## Computed effective electron mass and band gap of crystals of four elements

The table that follows gives calculated values of effective electron mass and band gap for 15 crystals of four elements. All calculations were run in VASP 6.6.1 with RPBE. Geometries were taken from an earlier relaxation with PBE.

```
crystal	structure	electron mass (mₑ)	band gap (eV)
Li2TaNbO6	R-3	0.625	2.77
ZnCdHg4Te6	C2	0.337	0.73
AlGaIn2O6	R3	0.222	2.05
Ba2SrSn3O9	Cmmm	0.154	0.69
Sc2AlInN4	Cm	0.529	1.36
YScInN3	Cmcm	0.409	0.99
Ba2ZrSnO6	Fm-3m	0.451	3.74
BaZr2PbO6	Pmm2	0.699	3.37
AlIn2As2P	Imm2	0.047	0.47
YSc2Ga2N5	R3m	0.432	0.93
Hf2SiSnO8	Pmm2	0.937	3.45
AlGaInAs3	Imm2	0.034	0.40
Ca2ZrSnO6	Amm2	0.516	2.98
BaZrAl2O6	R32	0.907	3.10
SiGe4SnN8	I-4	0.202	1.46
```

Broadly speaking, effective electron mass and band gap move together: the crystals whose effective electron mass is larger mostly show a larger band gap. The tendency is not without exceptions. Thus Li2TaNbO6 has a larger effective electron mass than Ba2ZrSnO6 (0.625 mₑ against 0.451 mₑ), yet its band gap is smaller: 2.77 eV compared with 3.74 eV. A further exception is provided by YSc2Ga2N5 and AlGaIn2O6. Although YSc2Ga2N5 has the larger effective electron mass (0.432 mₑ against 0.222 mₑ), its band gap is smaller than that of AlGaIn2O6 (0.93 eV against 2.05 eV). With RPBE, calculated band gaps usually fall below the measured values.